Table of distance to the site's neighbours, change in volume per atom and maximum gap near the Fermi level, point defects in crystals that contain silver

Calculations with PBEsol in the unnamed code gave distance to the site's neighbours, change in volume per atom and maximum gap near the Fermi level for 12 point defects in crystals that contain silver. The results are listed below.

\begin{tabular}{lrrrrr}
\hline
crystal & crystal structure & defect & mean distance to neighbours (Å) & change in volume (\%) & max. gap near the Fermi level (eV) \\
\hline
InAg2BiS4 & Pmn2\_1 & 12.5\% Cl & 2.798 & 0.52 & 0.739 \\
Ga2Ag2TeS3 & C2 & Br-doped, cell of 32 atoms & 2.760 & 2.52 & 0.575 \\
BaLiAgGeSe4 & I-4 & In-doped, cell of 32 atoms & 2.563 & 0.63 & 0.679 \\
AlAgSnTe4 & I-4 & Si-doped, cell of 35 atoms & 2.543 & 0.70 & 0.270 \\
AgGaS2 & I-42d & 25\% In & 2.462 & 3.31 & 0.736 \\
CdAg2SnSeS3 & Cm & Zn-doped, cell of 32 atoms & 2.379 & -0.29 & 0.467 \\
CuAg2PSe4 & I-4 & Si-doped, cell of 40 atoms & 2.299 & 0.02 & 0.203 \\
AlAgO2 & R-3m & Pb-doped, cell of 28 atoms & 2.228 & 7.00 & 0.706 \\
Ag4SO & P-43m & F-doped, cell of 24 atoms & 2.220 & 2.76 & 0.234 \\
Ag2S3 & Fdd2 & Cu-doped, cell of 30 atoms & 2.210 & -5.54 & 1.054 \\
AgAuO & Cmme & Cd-doped, cell of 24 atoms & 2.124 & -1.39 & 0.406 \\
AgMo2BiO8 & I-4 & W-doped, cell of 24 atoms & 1.795 & 0.25 & 2.022 \\
\hline
\end{tabular}

Here the maximum gap near the Fermi level says little about the distance to the site's neighbours. No clear trend is seen. The maximum gap near the Fermi level is largest for W-doped AgMo2BiO8 (2.022 eV) and smallest for Si-doped CuAg2PSe4 (0.203 eV).